For 6 crystals that contain oxygen, the band gap and effective hole mass were calculated with WC in ABINIT 10.8.3. The results are listed in the table below. The structures used here come from an earlier relaxation with PBEsol. No calculation is involved in the mean atomic mass, which follows from the composition given by the formula.

```
crystal	structure	band gap (eV)	hole mass (mₑ)	mean atomic mass (u)
SiO2	I-42d	5.931	3.2	20.03
BaSrW2O8	I-4	4.449	2.6	60.05
YAlO3	P3m1	2.864	1.3	32.78
LuYO3	P3m1	4.184	0.9	62.37
ZrTiPb2O6	R3m	2.583	0.6	64.95
RbKSn2O3	R-3m	0.914	0.2	58.57
```

Of the crystals listed, SiO2 has the largest effective hole mass, 3.2 mₑ, and RbKSn2O3 has the smallest, 0.2 mₑ. With some exceptions, the crystals with larger band gaps are also those with larger effective hole masses. Compare LuYO3 (band gap 4.184 eV, effective hole mass 0.9 mₑ) with YAlO3 (band gap 2.864 eV, effective hole mass 1.3 mₑ). The band gap is larger for LuYO3, but the effective hole mass is smaller, contrary to the tendency.